Numerical results for crystals that contain gallium: formation energy, volume per atom and density

For 7 crystals that contain gallium, the formation energy, volume per atom and density were calculated with MACE-MPA-0, using MACE, and are listed below.

| crystal | structure | formation energy (eV/atom) | volume per atom (Å³) | density (g/cm³) |
|---|---|---|---|---|
| CaGa2C2 | P2/m | 0.45 | 15.2 | 4.445 |
| GaIn3S4 | Cmmm | -0.40 | 22.4 | 5.027 |
| Al4Ga4As5P3 | Pm | -0.46 | 22.6 | 3.931 |
| AlGa6InAs8 | Pm | -0.34 | 24.4 | 4.941 |
| Al2Ga3InAs6 | P3m1 | -0.36 | 24.5 | 4.673 |
| GaIn3As4 | P-43m | -0.26 | 28.2 | 5.249 |
| GaAuAsCl | I2_12_12_1 | -0.35 | 28.5 | 5.483 |

The table shows no clear relation between the density and the formation energy.